Computed maximum atomic spin moment, density of states near the Fermi level and degree of spin polarisation near the Fermi level for crystals that contain cobalt

This entry records the maximum atomic spin moment, density of states near the Fermi level and degree of spin polarisation near the Fermi level of 8 crystals that contain cobalt. The values came from PBEsol calculations run in GPAW with local orbitals. The calculations started from structures already relaxed with PBE.

| crystal | max. spin moment of an atom (μB) | DOS within 0.2 eV of the Fermi level (states/eV per atom) | degree of spin polarisation (%) |
|---|---|---|---|
| MnCoPI (P3m1) | 3.66 | 0.6 | 14.1 |
| CoGe2TeO6 (Fm-3m) | 2.51 | 0.7 | 96.6 |
| CoPb2TeO6 (Fm-3m) | 2.54 | 0.7 | 97.5 |
| FeCo (CsCl type) | 2.69 | 0.8 | 66.1 |
| BeCo (CsCl type) | 0.40 | 0.9 | 51.3 |
| Mn2FeCo (P4mm) | 2.52 | 1.0 | 53.0 |
| CoCu3 (Fm-3m) | 1.41 | 1.5 | 77.7 |
| CoRu (CsCl type) | 1.38 | 1.8 | 48.8 |

The density of states near the Fermi level was highest for CoRu (1.8 states/eV per atom) and lowest for MnCoPI (0.6 states/eV per atom). Crystals with a larger maximum atomic spin moment mostly had a lower density of states near the Fermi level. CoCu3 and BeCo were one exception. Although CoCu3 had the larger maximum atomic spin moment (1.41 μB, against 0.40 μB for BeCo), its density of states near the Fermi level of 1.5 states/eV per atom was higher than the 0.9 states/eV per atom of BeCo.

These calculations did not show whether all of these crystals can be made. Some of them exist only on paper.